Below you'll find the formation energy, volume per atom and band gap of 18 crystals that contain barium. Everything was calculated in the unnamed code at the r2SCAN+D3(BJ) level. The mean atomic mass follows directly from the chemical formula, so no calculation was needed for it.

```
crystal,structure,formation energy (eV/atom),volume per atom (Å³),mean atomic mass (u),band gap (eV)
BaCu2As2,I4/mmm,-0.61,20.25,82.9,0.0
BaMo3Te3,P6_3/m,-0.72,25.80,115.4,0.0
BaAgBi,P6_3/mmc,-0.78,32.67,151.4,0.0
BaSnSeO2,P4/mmm,-1.70,19.01,73.4,0.0
Ba2HfSe4,I4/mmm,-2.05,30.78,109.9,0.8
BaPIO2,Cmcm,-2.07,22.62,65.4,2.1
Ba3SrO8,Immm,-2.13,15.79,52.3,2.9
BaSr3O8,Immm,-2.13,14.47,44.0,3.3
BaBiClO2,Cmcm,-2.29,21.63,82.8,3.7
BaCaAlRuO6,F-43m,-2.57,11.52,40.1,0.6
Ba2AlRuO6,Fm-3m,-2.58,12.21,49.9,0.6
Ba3MoO6,C2/m,-2.83,16.70,60.4,2.4
Ba2SrO3,Cmcm,-2.84,19.08,68.4,3.1
Ba2Sr2CaO5,Cm,-2.94,17.94,57.0,2.9
BaLuIO2,Cmcm,-3.08,24.41,94.2,3.3
Ba3SrNb2O9,P-3m1,-3.22,15.47,55.3,3.5
BaSrHfTiO6,Pmm2,-3.57,13.29,54.7,3.0
BaSrHf2O6,Pmc2_1,-3.69,14.07,67.8,4.3
```

Band gap and formation energy mostly pull in opposite directions in this table. It doesn't hold for BaBiClO2 compared with Ba2Sr2CaO5. Its band gap is larger (3.7 eV against 2.9 eV), yet its formation energy, at -2.29 eV/atom, is higher than that of Ba2Sr2CaO5, at -2.94 eV/atom. There's a further exception with Ba3MoO6 and BaSr3O8. The band gap of BaSr3O8 (3.3 eV) is larger than that of Ba3MoO6 (2.4 eV), and yet the formation energy of BaSr3O8, -2.13 eV/atom, is higher than that of Ba3MoO6, -2.83 eV/atom. If you split off the 14 crystals that contain oxygen, their average band gap is 2.5 eV, compared with 0.2 eV for the others.